Calculated values of effective hole mass and minimum direct gap for crystals of space group I4/mmm

The following table contains calculated effective hole mass and minimum direct gap for 16 crystals of space group I4/mmm. The calculations were done with PBEsol in the unnamed plane-wave code.

| crystal | hole mass (mₑ) | minimum direct gap (eV) |
|---|---|---|
| HgPb2Cl6 | 0.53 | 1.825 |
| Li4AgF5 | 0.98 | 2.559 |
| Zr2Pb3O7 | 0.53 | 2.016 |
| Ba3Ga2O6 | 1.15 | 1.532 |
| Hf2Pb3S7 | 0.86 | 1.159 |
| La2Ag2Si3O10 | 1.89 | 1.422 |
| Ti2Pb3O7 | 0.44 | 1.799 |
| Hf2Pb3O7 | 0.52 | 2.021 |
| In2Pb3O6 | 1.18 | 1.216 |
| Ba3Sc2O6 | 1.37 | 2.078 |
| SiPb2O4 | 0.80 | 2.103 |
| Li5BrCl4 | 0.95 | 5.887 |
| Na2La2Si3O10 | 1.29 | 3.632 |
| Th2TeN2 | 0.34 | 1.511 |
| Ba2Ca3As2O2 | 0.84 | 1.097 |
| Ba8As4H2O | 0.31 | 0.562 |

For these crystals, knowing the effective hole mass says little about the minimum direct gap. Li5BrCl4 has the largest minimum direct gap in the table, at 5.887 eV, while the smallest minimum direct gap, 0.562 eV, belongs to Ba8As4H2O. The minimum direct gap increases monotonically along Ti2Pb3O7 1.799 eV, Zr2Pb3O7 2.016 eV, Hf2Pb3O7 2.021 eV, where only one element changes down a group.